We worked through 12 crystals that contain sodium in VASP 6.6.1, computing the band gap, effective electron mass, formation energy and mean nearest-neighbour distance of each with SCAN, and the results went into the table below.

\begin{tabular}{lrrrrr}
\hline
crystal & structure & band gap (eV) & electron mass (mₑ) & formation energy (eV/atom) & mean nearest-neighbour distance (Å) \\
\hline
NaCNO & R3m & 4.951 & 0.6 & -1.0896 & 1.4963 \\
Na6SbAsO8 & P23 & 3.207 & 0.5 & -1.7975 & 1.9845 \\
NaTaO3 & R3c & 3.614 & 0.7 & -2.9187 & 2.0035 \\
Na2TeO3 & P-3 & 3.547 & 1.1 & -1.6486 & 2.0538 \\
KNa3Te2O6 & P-3 & 3.843 & 1.5 & -1.6318 & 2.0900 \\
K3NaTe2O6 & P-3 & 3.853 & 1.2 & -1.6736 & 2.1432 \\
Na2PbO2 & C2/c & 2.091 & 0.7 & -1.3526 & 2.1928 \\
KNa3O2 & Pn-3m & 1.975 & 0.4 & -1.2803 & 2.5132 \\
BaNa2SiSe4 & I-42m & 2.670 & 0.4 & -1.3532 & 2.5528 \\
NaLi2As & Heusler & 1.651 & 0.3 & -0.7002 & 2.7620 \\
BaNa2SiTe4 & I-42m & 1.385 & 0.4 & -0.9774 & 2.7839 \\
K3NaTe2 & P-4m2 & 2.473 & 0.3 & -1.1212 & 3.4284 \\
\hline
\end{tabular}

Of all the crystals, K3NaTe2 had the largest mean nearest-neighbour distance, 3.4284 Å, and NaCNO had the smallest mean nearest-neighbour distance, 1.4963 Å. On the whole, mean nearest-neighbour distance and band gap pulled in opposite directions here. Where the mean nearest-neighbour distance was larger, the band gap was mostly smaller. K3NaTe2O6 and Na6SbAsO8 were among the cases that broke the trend. With 2.1432 Å, K3NaTe2O6 had a mean nearest-neighbour distance that was larger than the 1.9845 Å of Na6SbAsO8, and still its band gap of 3.853 eV was larger than the 3.207 eV of Na6SbAsO8.